Each of the 15 point defects in crystals that contain bismuth in this table has its change in volume per atom and distance to the site's neighbours from a MACE-MPA-0+D3(BJ) calculation run in MACE.

| crystal | crystal structure | defect | change in volume (%) | mean distance to neighbours (Å) |
|---|---|---|---|---|
| GeBi2O5 | Cmc2_1 | Si-doped, cell of 32 atoms | -0.92 | 1.658 |
| Bi2Se3 | R-3m | 8.33% As | -0.74 | 2.810 |
| Bi2Te2S | R-3m | P-doped, cell of 35 atoms | -0.73 | 2.723 |
| Bi2Sb2Te5S | Cm | Mg-doped, cell of 30 atoms | -0.81 | 2.971 |
| AlGaBiAs | I2_12_12_1 | 12.5% Si, +2% biaxial strain in the (001) plane | -0.34 | 2.576 |
| BiI | C2/m | Si-doped, cell of 24 atoms | -1.73 | 2.777 |
| BiSI | Pnma | Se-doped, cell of 24 atoms | -1.58 | 2.863 |
| AlGaBiSb | R3m | Si-doped, cell of 28 atoms | -2.05 | 2.422 |
| Bi3Te2Se | P3m1 | 25% S | -0.73 | 2.825 |
| Cs2AgBiBr6 | Fm-3m | Na-doped, cell of 40 atoms | 0.37 | 2.846 |
| CuBiSeO | P4/nmm | H-doped, cell of 32 atoms | -0.51 | 2.372 |
| SrBi2O6 | P-31m | Cl-doped, cell of 27 atoms | 4.52 | 2.701 |
| KBiF6 | P4_2/mcm | Sb-doped, cell of 32 atoms | -0.99 | 1.923 |
| Bi5SbSe6 | P3m1 | Pb-doped, cell of 36 atoms | 0.17 | 3.074 |
| BiSBr | Pnma | 25% Te | -1.32 | 3.124 |

The largest change in volume per atom in the table belongs to Cl-doped SrBi2O6, at 4.52 %, and the smallest change in volume per atom to Si-doped AlGaBiSb, at -2.05 %. In this table, change in volume per atom and distance to the site's neighbours show no clear relation. Among the 3 crystals that contain oxygen, the mean change in volume per atom is 1.03 %, compared with -0.87 % among the others.